Below are surface energy and work function of 11 films with (110) faces that contain tin. None of the values is measured. They were computed in VASP 6.6.1 with PBE.

```
crystal	crystal structure	film	surface energy (J/m²)	work function (eV)
LiPd2Sn(110)	Heusler	4.5 Å	0.83	4.092
GaCo2Sn(110)	P4/mmm	8.6 Å	0.82	4.506
In2AgSn(110)	P4/mmm	9.4 Å	0.38	4.059
LuAuSn(110)	half-Heusler	7.1 Å	1.18	4.202
TiSnTe4(110)	Imma	5.7 Å	0.14	4.868
SnS(110)	rock salt	10.1 Å	0.38	3.931
SnSb(110)	P4/mmm	8.7 Å	0.39	3.969
HfNiSn(110)	half-Heusler	6.5 Å	1.88	4.294
Ni3Sn4(110)	C2/m	7.7 Å	1.01	4.429
Li2AgSn(110)	Heusler	4.6 Å	0.50	3.400
Ni3Sn2Sb2(110)	C2/m	7.7 Å	0.83	4.401
```

No crystal here exceeds TiSnTe4(110) in work function, at 4.868 eV. None falls below Li2AgSn(110), at 3.400 eV. In this set, the surface energy does not follow the work function in any clear way.